## Results for crystals of the Cu3Au type: Debye temperature, elastic constant C12 and longitudinal speed of sound

Below are 10 crystals of the Cu3Au type with their Debye temperature, elastic constant C12 and longitudinal speed of sound. All values were calculated with PET-OMAD-S in UPET.

| crystal | elastic Debye temperature (K) | C12 (GPa) | longitudinal speed of sound (km/s) |
|---|---|---|---|
| HfIr3 | 361.81 | 203.19 | 4.8 |
| LuPd3 | 314.44 | 124.77 | 4.5 |
| MgPd3 | 290.78 | 136.04 | 4.6 |
| MgAg3 | 268.90 | 73.57 | 4.0 |
| Ti3Hg | 266.70 | 108.43 | 4.4 |
| Mg3Bi | 194.03 | 34.04 | 3.5 |
| LiIn3 | 174.92 | 29.96 | 3.0 |
| LaHg3 | 124.39 | 43.34 | 2.4 |
| LuTl3 | 97.44 | 43.04 | 2.1 |
| Cd3Au | 93.87 | 69.29 | 2.7 |

The elastic constant C12 is highest for HfIr3, at 203.19 GPa, and lowest for LiIn3, at 29.96 GPa. If you compare two crystals, the one with the higher elastic constant C12 usually has the higher longitudinal speed of sound as well. LaHg3 has a higher elastic constant C12 than Mg3Bi (43.34 GPa against 34.04 GPa), but its longitudinal speed of sound, 2.4 km/s, is lower than that of Mg3Bi, 3.5 km/s.